For 7 crystals of space group C2/m, the shear modulus and transverse speed of sound were calculated with PBEsol in the unnamed plane-wave code. The values are given below.

| crystal | shear modulus (GPa) | transverse speed of sound (km/s) |
|---|---|---|
| MoP2 | 126.51 | 4.5 |
| TaPt5 | 107.16 | 2.3 |
| Na2GaCoO4 | 86.62 | 4.1 |
| MgZn2C3N6 | 29.89 | 2.9 |
| In2BiSbTe4 | 25.28 | 1.9 |
| Lu2Pb2O7 | 23.76 | 1.7 |
| Rb5KF6 | 14.93 | 2.0 |

Crystals with a higher transverse speed of sound mostly have a higher shear modulus as well. Na2GaCoO4 and TaPt5 run against this. Na2GaCoO4 has the higher transverse speed of sound (4.1 km/s against 2.3 km/s), but its shear modulus, 86.62 GPa, is lower than the 107.16 GPa of TaPt5. The shear modulus ranges from 14.93 GPa for Rb5KF6 to 126.51 GPa for MoP2.